Below are calculated elastic constant C12, elastic constant C11 and formation energy for 10 crystals that contain vanadium. The calculations used SevenNet-0 and ran in SevenNet 0.13.0.

```
crystal,C12 (GPa),C11 (GPa),formation energy (eV/atom)
V2GeSn (R3m),132.8,106.06,0.35
V4CoRu (P4/mmm),174.2,162.07,0.21
VNi2Sn (Heusler),136.1,91.59,-0.15
VRuSi4 (P4/mmm),156.0,183.74,-0.31
Ti2V2Mn2FeCo (P4mm),201.5,244.41,-0.33
VC (rock salt),245.3,376.36,-0.48
ZrHfTa2Nb2V2C8 (R3m),202.0,417.17,-0.63
TaVCN (P-6m2),251.8,250.15,-0.69
HfV3CN3 (P4mm),279.7,373.16,-1.04
ZrV2N3 (I4/mmm),283.0,348.48,-1.16
```

At the top for elastic constant C12 stands ZrV2N3, with 283.0 GPa. At the bottom stands V2GeSn, with 132.8 GPa. As a rule, the elastic constant C12 goes down as the formation energy goes up. It is a tendency, not a law.

Not every crystal fits. V4CoRu has a higher formation energy than VNi2Sn, 0.21 eV/atom against −0.15 eV/atom. Yet its elastic constant C12 is higher, 174.2 GPa against 136.1 GPa. Group the crystals by whether they contain nitrogen. The 3 that do have a mean elastic constant C12 of 271.5 GPa. The others have 178.3 GPa.